### Mean nearest-neighbour distance and surface energy in films with (101) faces

Below are 6 films with (101) faces. For each, the mean nearest-neighbour distance and surface energy are given. The values come from rigid-ion Morse calculations in LAMMPS 22 Jul 2025.

```
crystal	crystal structure	film	mean nearest-neighbour distance (Å)	surface energy (J/m²)
SnO2(101)	rutile	5.3 Å	1.978	1.969
ZrSiO4(101)	I4_1/a	12.9 Å	1.709	2.330
ZrGeO4(101)	I4_1/a	8.8 Å	1.796	2.178
Ba3Sc2O6(101)	I4/mmm	8.1 Å	2.241	0.875
GeO2(101)	rutile	9.7 Å	1.827	2.135
Sr3Al2O6(101)	I4/mmm	3.7 Å	1.984	1.023
```

The mean nearest-neighbour distance and the surface energy give opposite sequences of crystals, without exception. Compare SnO2(101) and Sr3Al2O6(101). Mean nearest-neighbour distance: 1.978 Å and 1.984 Å. Surface energy: 1.969 J/m² and 1.023 J/m². Similar mean nearest-neighbour distance, different surface energy.